## Mean nearest-neighbour distance, formation energy and density of crystals that contain gold: calculated values

The mean nearest-neighbour distance, formation energy and density of 14 crystals that contain gold are given below. These values come from calculations with PBE in the unnamed plane-wave code. Note on the mass column: it comes from the formula alone, not from the calculations.

| crystal | structure | mean nearest-neighbour distance (Å) | formation energy (eV/atom) | density (g/cm³) | mean atomic mass (u) |
|---|---|---|---|---|---|
| In2Ag5AuO4 | Pm | 2.11 | -0.1795 | 7.103 | 85.8 |
| Au4N3Cl3 | C2 | 2.14 | 0.7944 | 7.934 | 93.6 |
| AuBiS2 | P-6m2 | 2.43 | -0.1886 | 6.769 | 117.5 |
| Al2Tl2CoAu | R-3m | 2.60 | -0.0255 | 9.179 | 119.8 |
| Al4CuAu | Cmme | 2.60 | -0.1687 | 6.197 | 61.4 |
| VNiAu | Imm2 | 2.60 | -0.0913 | 12.252 | 102.2 |
| GaAuGeTe4 | Aem2 | 2.67 | -0.1178 | 6.281 | 121.4 |
| LaAl7Au3 | R-3c | 2.68 | -0.5367 | 7.368 | 83.5 |
| AgAu2Pd | F-43m | 2.82 | -0.0600 | 14.599 | 152.1 |
| LuZrAu2Pt2 | Cm | 2.84 | -0.9224 | 15.341 | 175.0 |
| AgAuPdSn | R-3m | 2.86 | -0.1718 | 11.936 | 132.5 |
| LuAuSn | half-Heusler | 2.88 | -0.7875 | 11.034 | 163.5 |
| Ag3Au3Sn2 | R-3m | 2.89 | -0.0405 | 12.052 | 144.0 |
| MgAuPb8 | C222 | 3.01 | 0.0099 | 10.119 | 187.9 |

Look at the column for the mean nearest-neighbour distance. Its largest entry, 3.01 Å, is that of MgAuPb8. Its smallest entry, 2.11 Å, is that of In2Ag5AuO4. The mean atomic mass and the mean nearest-neighbour distance go roughly hand in hand here. A higher mean atomic mass generally comes with a larger mean nearest-neighbour distance. AuBiS2 and LaAl7Au3 run against this tendency. Although AuBiS2 has the higher mean atomic mass (117.5 u, compared with 83.5 u for LaAl7Au3), its mean nearest-neighbour distance of 2.43 Å is smaller than the 2.68 Å of LaAl7Au3.

The calculations describe the crystals, but not whether they can be made. Some of these crystals have never existed outside of calculations.